For 11 films that contain aluminium, the ionisation energy and mean nearest-neighbour distance were calculated with PBEsol using the unnamed code, and the results are collected in the table below.

```
crystal,crystal structure,film,ionisation energy (eV),mean nearest-neighbour distance (Å)
AlGaBi2(11-20),P3m1,11.2 Å,4.382,2.724
AlCuO2(10-10),P6_3/mmc,4.9 Å,4.887,1.834
Al4GaSb5(100),Imm2,4.3 Å,5.093,2.610
GaAl3As4(11-20),P-3m1,5.6 Å,5.118,2.450
AlAs(110),–,"14 Å, As at the surface",5.370,2.443
Al2GaAs2P(11-20),P3m1,4.0 Å,5.620,2.349
SrAlGaSe4(101),P4/nbm,9.6 Å,5.701,2.450
AlN(110),zinc blende,9.3 Å,5.731,1.847
LiAlO2(001),P4_12_12,14.1 Å,6.355,1.776
Al2S3(10-10),R-3c,5.2 Å,6.661,2.196
TaAlO4(010),Pbcn,5.6 Å,7.542,1.801
```

There is a general tendency for the mean nearest-neighbour distance to fall as the ionisation energy rises: a higher ionisation energy mostly goes with a smaller mean nearest-neighbour distance. The trend does not hold everywhere. Compare SrAlGaSe4(101) and AlCuO2(10-10), with an ionisation energy of 5.701 eV and 4.887 eV respectively. Although SrAlGaSe4(101) has the higher ionisation energy, its mean nearest-neighbour distance of 2.450 Å is larger than the 1.834 Å found for AlCuO2(10-10). SrAlGaSe4(101) and AlN(110) have nearly the same ionisation energy (5.701 eV and 5.731 eV), but clearly different values of mean nearest-neighbour distance: 2.450 Å and 1.847 Å.